Calculated ionisation energy, energy above the bulk, band gap and layer spacing for sheets that contain gallium

The following table gives calculated values of ionisation energy, energy above the bulk, band gap and layer spacing for 6 sheets that contain gallium. All calculations used LDA and were run in CP2K.

```
crystal,form,ionisation energy (eV),energy above the bulk (J/m²),band gap (eV),layer spacing (Å)
GaTe,3 layers,4.8,0.15,0.486,8.3414
CrGaS2Br2,2 layers,5.9,0.16,0.261,7.8441
Ga5InTe6,2 layers,5.0,0.16,0.840,8.3650
GaGeTe,2 layers,4.8,0.17,0.660,11.5217
GaS,2 layers,5.9,0.17,1.938,7.5423
Ga3Te2Se,2 layers,5.2,0.18,1.260,7.2962
```

Crystals with a higher ionisation energy tend to have a smaller layer spacing. The trend does not hold for every pair. CrGaS2Br2 has the higher ionisation energy (5.9 eV against 5.2 eV), yet its layer spacing is larger than that of Ga3Te2Se (7.8441 Å against 7.2962 Å).